Computed maximum atomic spin moment and gap between filled and empty levels for a set of fluorine vacancies in crystals that contain fluorine

We report the maximum atomic spin moment and gap between filled and empty levels of 12 fluorine vacancies in crystals that contain fluorine, calculated at the PBEsol level with Quantum ESPRESSO.

| crystal | crystal structure | defect | max. spin moment of an atom (μB) | gap between filled and empty levels (eV) |
|---|---|---|---|---|
| LiF | rock salt | F vacancy, cell of 53 atoms | 0.02 | 1.521 |
| Li2MnF4 | Cmmm | F vacancy (4-fold site), cell of 27 atoms | 4.03 | 0.957 |
| Rb4TiPtF12 | P-3m1 | F vacancy (5-fold site), cell of 35 atoms | 0.40 | 0.945 |
| Li6MgF8 | Fm-3m | F vacancy (6-fold site), cell of 29 atoms | 0.02 | 0.832 |
| CaF2 | fluorite | F vacancy, cell of 23 atoms | 0.03 | 0.699 |
| RbSbF6 | R-3 | F vacancy, cell of 23 atoms | 0.12 | 0.684 |
| LaOF | P4/nmm | F vacancy, cell of 23 atoms | 0.04 | 0.668 |
| MnNiF4 | Cmmm | F vacancy (next to 1 Mn and 2 Ni), cell of 23 atoms | 3.99 | 0.412 |
| MnNi3F8 | P2/m | F vacancy (site 4 of 4), cell of 23 atoms | 4.00 | 0.404 |
| CsF | rock salt | F vacancy, cell of 31 atoms | 0.02 | 0.123 |
| Pb2BrClF2 | P4mm | F vacancy, cell of 23 atoms | 0.04 | 0.033 |
| Mg3ZnF8 | Cmmm | F vacancy (site 3 of 3), cell of 23 atoms | 0.02 | 0.000 |

No clear relationship between the gap between filled and empty levels and the maximum atomic spin moment emerges from this table. Among the 3 crystals that contain manganese, the mean maximum atomic spin moment is 4.01 μB. The remaining crystals have a mean of 0.08 μB.